# Calculated mean nearest-neighbour distance, density of states near the Fermi level and Young's modulus for crystals of three elements

This entry collects mean nearest-neighbour distance, density of states near the Fermi level and Young's modulus for 8 crystals of three elements. None of the values is measured: I calculated all of them in the unnamed plane-wave code with r2SCAN+D3(BJ)-ATM.

```
crystal            mean nearest-neighbour distance (Å)  DOS within 0.2 eV of the Fermi level (states/eV per atom)  Young's modulus (GPa)
TaNbN2 (P-6m2)                                  2.2022                                                        0.2                 563.97
Hf3TiN4 (Cmmm)                                  2.2208                                                        0.4                 432.84
NbSiO4 (Cmmm)                                   1.8183                                                        0.2                 430.38
Hf3MoN4 (Cmmm)                                  2.2098                                                        0.2                 426.41
ZrHf3N4 (Cmmm)                                  2.2499                                                        0.3                 412.24
TiAl2Ag (P4/mmm)                                2.7978                                                        0.5                 146.31
LaGaAu (P6_3/mmc)                               2.8619                                                        0.7                 100.74
In4SbN3 (P-43m)                                 2.2939                                                        0.2                  77.66
```

The highest Young's modulus in the table belongs to TaNbN2 (563.97 GPa), the lowest to In4SbN3 (77.66 GPa). I see a general tendency for the Young's modulus to be lower in crystals whose mean nearest-neighbour distance is larger. TaNbN2 has a larger mean nearest-neighbour distance than NbSiO4 (2.2022 Å against 1.8183 Å), yet its Young's modulus is higher: 563.97 GPa against 430.38 GPa. Among the crystals that contain hafnium, 3 in all, the Young's modulus averages 423.83 GPa. The remaining crystals average 263.81 GPa.